Listed below are 8 crystals of space group P-43m that contain sulfur together with their lattice parameter a, entropy at 298 K and band gap, as calculated with PBEsol using VASP.

| crystal | a (Å) | entropy at 298 K (J/(K·mol of atoms)) | band gap (eV) |
|---|---|---|---|
| Be4Te3S | 5.42 | 24 | 1.685 |
| Zn4S3O | 5.16 | 28 | 1.010 |
| MgZn3S4 | 5.43 | 29 | 2.299 |
| NbCu3S4 | 5.42 | 29 | 1.654 |
| Zn4TeS3 | 5.54 | 33 | 1.180 |
| K5Na3S4 | 7.07 | 38 | 2.285 |
| Cd4TeS3 | 6.00 | 39 | 0.625 |
| Hg4TeS3 | 6.05 | 47 | 0.000 |

Among these crystals, Hg4TeS3 has the highest entropy at 298 K, at 47 J/(K·mol of atoms), and Be4Te3S the lowest, at 24 J/(K·mol of atoms). The table shows a tendency for the lattice parameter a to be larger in crystals whose entropy at 298 K is higher. One counterexample is Zn4S3O, whose entropy at 298 K of 28 J/(K·mol of atoms) is higher than that of Be4Te3S (24 J/(K·mol of atoms)). Its lattice parameter a of 5.16 Å is nevertheless smaller than the 5.42 Å found for Be4Te3S.

With PBEsol, calculated band gaps usually fall below measured values.